This table covers 7 crystals of the Cu3Au type that contain platinum and gives minimum optical phonon frequency, mean nearest-neighbour distance and Fermi velocity for each. The values come from LDA calculations run in the unnamed plane-wave code.

| crystal | min. optical phonon at Γ (cm⁻¹) | mean nearest-neighbour distance (Å) | mean Fermi velocity (×10⁵ m/s) |
|---|---|---|---|
| FePt3 | 114 | 2.706 | 2.850 |
| AlPt3 | 104 | 2.722 | 3.947 |
| GaPt3 | 95 | 2.732 | 3.657 |
| TiPt3 | 108 | 2.739 | 2.604 |
| TaPt3 | 106 | 2.777 | 2.624 |
| NbPt3 | 109 | 2.777 | 2.615 |
| ThPt3 | 98 | 2.937 | 2.018 |

Where the Fermi velocity is higher, the mean nearest-neighbour distance is mostly smaller. TaPt3 breaks the tendency. With 2.624 ×10⁵ m/s, its Fermi velocity is higher than the 2.604 ×10⁵ m/s of TiPt3. Its mean nearest-neighbour distance of 2.777 Å is larger than the 2.739 Å of TiPt3. No crystal in the table exceeds ThPt3 in mean nearest-neighbour distance, at 2.937 Å. None falls below FePt3, at 2.706 Å.